## Results for crystals with the fluorite structure: lattice parameter a, maximum zone-centre phonon frequency without LO shift and minimum optical phonon frequency

The table lists the lattice parameter a, maximum zone-centre phonon frequency without LO shift and minimum optical phonon frequency of 15 crystals with the fluorite structure, calculated with PBEsol in VASP.

| crystal | a (Å) | max. phonon at Γ, no LO shift (cm⁻¹) | min. optical phonon at Γ (cm⁻¹) |
|---|---|---|---|
| CrH2 | 4.0443 | 1405.2 | 1178.76 |
| TaH2 | 4.4961 | 1316.5 | 1116.89 |
| TiF2 | 5.0976 | 366.6 | 314.74 |
| AmO2 | 5.3189 | 443.4 | 338.36 |
| CoCu2 | 5.4208 | 256.8 | 175.44 |
| NiRu2 | 5.5284 | 283.9 | 160.72 |
| CuRu2 | 5.5790 | 303.8 | 96.42 |
| RuSi2 | 5.6286 | 267.9 | 267.05 |
| IrSi2 | 5.6768 | 316.9 | 268.14 |
| NiPt2 | 5.6773 | 276.3 | 126.56 |
| NiAs2 | 5.7817 | 175.8 | 168.99 |
| ZrS2 | 6.1896 | 262.4 | 154.26 |
| AgSn2 | 6.6778 | 120.3 | 95.10 |
| GePb2 | 7.0786 | 112.3 | 74.03 |
| SrI2 | 7.9078 | 88.4 | 83.20 |

The largest and smallest values of lattice parameter a are found for SrI2 (7.9078 Å) and CrH2 (4.0443 Å) respectively. As a rule, the lattice parameter a falls as the maximum zone-centre phonon frequency without LO shift rises, although individual crystals deviate. The tendency does not hold for IrSi2 and CoCu2. Although IrSi2 has a higher maximum zone-centre phonon frequency without LO shift (316.9 cm⁻¹ against 256.8 cm⁻¹), its lattice parameter a is larger (5.6768 Å against 5.4208 Å).